# Table of band gap, effective electron mass and effective hole mass for crystals of three elements

The table below holds band gap, effective electron mass and effective hole mass for 11 crystals of three elements. All values were calculated with r2SCAN+D3(BJ)-ATM using the unnamed code. Geometry from a prior relaxation with r2SCAN.

```
crystal	structure	band gap (eV)	electron mass (mₑ)	hole mass (mₑ)
ZrSiC2	P3m1	1.141	0.747	1.2
Zr4HfO10	R-3m	3.905	0.933	0.7
LuYO3	C2/m	4.730	0.819	1.0
Ta5NbO15	P1	3.368	2.751	2.2
HfTiO4	Pmc2_1	3.180	1.623	3.7
AlGa4As5	R3m	1.128	0.066	0.1
Zn5Cd2Te7	R3m	1.353	0.108	0.3
ZrHf3O8	P1	4.652	1.952	1.9
Al2In3P5	R3m	1.575	0.376	0.3
Zn5Cd2Se7	R3m	1.321	0.117	0.4
Ca4GeN4	P2_1/c	1.840	0.378	1.2
```

LuYO3 has the largest band gap in the table, 4.730 eV. AlGa4As5 has the smallest, 1.128 eV. Where the band gap is larger, the effective electron mass is mostly larger too. Exception: LuYO3 has the larger band gap (4.730 eV vs 3.368 eV for Ta5NbO15), but its effective electron mass is smaller (0.819 mₑ vs 2.751 mₑ). One more deviation concerns Zn5Cd2Te7 and ZrSiC2. Of the two, Zn5Cd2Te7 has the larger band gap, 1.353 eV to 1.141 eV. Its effective electron mass (0.108 mₑ) is nevertheless smaller than that of ZrSiC2 (0.747 mₑ). Similar band gap, different effective electron mass: LuYO3 (4.730 eV, 0.819 mₑ) and ZrHf3O8 (4.652 eV, 1.952 mₑ). Crystals that contain oxygen: 5, mean band gap 3.967 eV. All others: mean 1.393 eV.